**Single layers that contain oxygen: ionisation energy and electron affinity**

We calculated the ionisation energy and electron affinity of 11 single layers that contain oxygen with revPBE, using SIESTA. The results are given in the table.

```json
[
  {"crystal": "V2O5", "ionisation energy (eV)": 8.5, "electron affinity (eV)": 6.870},
  {"crystal": "MoO2", "ionisation energy (eV)": 6.6, "electron affinity (eV)": 5.744},
  {"crystal": "WMoO4", "ionisation energy (eV)": 6.4, "electron affinity (eV)": 5.322},
  {"crystal": "V2Sn3O8", "ionisation energy (eV)": 5.5, "electron affinity (eV)": 3.056},
  {"crystal": "SbBrO", "ionisation energy (eV)": 6.4, "electron affinity (eV)": 4.708},
  {"crystal": "PtO2", "ionisation energy (eV)": 7.1, "electron affinity (eV)": 5.436},
  {"crystal": "ZnO", "ionisation energy (eV)": 3.8, "electron affinity (eV)": 2.616},
  {"crystal": "WMoS2O2", "ionisation energy (eV)": 5.4, "electron affinity (eV)": 4.256},
  {"crystal": "WO2", "ionisation energy (eV)": 6.4, "electron affinity (eV)": 4.992},
  {"crystal": "CdO", "ionisation energy (eV)": 3.7, "electron affinity (eV)": 3.596},
  {"crystal": "PbO", "ionisation energy (eV)": 3.9, "electron affinity (eV)": 1.484}
]
```

Of all entries, V2O5 has the largest electron affinity (6.870 eV). PbO has the smallest (1.484 eV). The ionisation energy and the electron affinity tend to rise together. The tendency does not hold for PbO and CdO. Although the ionisation energy of PbO is higher (3.9 eV against 3.7 eV), its electron affinity is smaller (1.484 eV against 3.596 eV).